Each row is one of 6 films that contain vanadium. The density of states near the Fermi level and maximum atomic spin moment come from calculations with LDA. The program was CP2K. Structural relaxation was done first, with PBEsol, not with the method used for the values here.

| crystal | crystal structure | film | DOS within 0.2 eV of the Fermi level (states/eV per atom) | max. spin moment of an atom (μB) |
|---|---|---|---|---|
| VO2(100) | rutile | 9.1 Å | 0.44 | 1.5 |
| VAl3(100) | I4/mmm | 7.5 Å | 0.68 | 1.1 |
| VSi2(0001) | P6_222 | 8.4 Å | 0.78 | 0.9 |
| TiVN2(110) | P4/mmm | 6.2 Å | 0.66 | 0.5 |
| Ti3V10Mo2C10(11-20) | – | 7 Å, Mo at the surface | 0.77 | 0.3 |
| V2O3(0001) | R-3c | 7.1 Å | 0.91 | 0.0 |

V2O3(0001) has the highest density of states near the Fermi level in the table, at 0.91 states/eV per atom. VO2(100) has the lowest density of states near the Fermi level, at 0.44 states/eV per atom. Compare the density of states near the Fermi level with the maximum atomic spin moment. In most cases the crystal whose density of states near the Fermi level is higher has the smaller maximum atomic spin moment. VAl3(100) is an exception. Its density of states near the Fermi level is higher than that of TiVN2(110) (0.68 states/eV per atom against 0.66 states/eV per atom). Yet its maximum atomic spin moment is larger: 1.1 μB against 0.5 μB.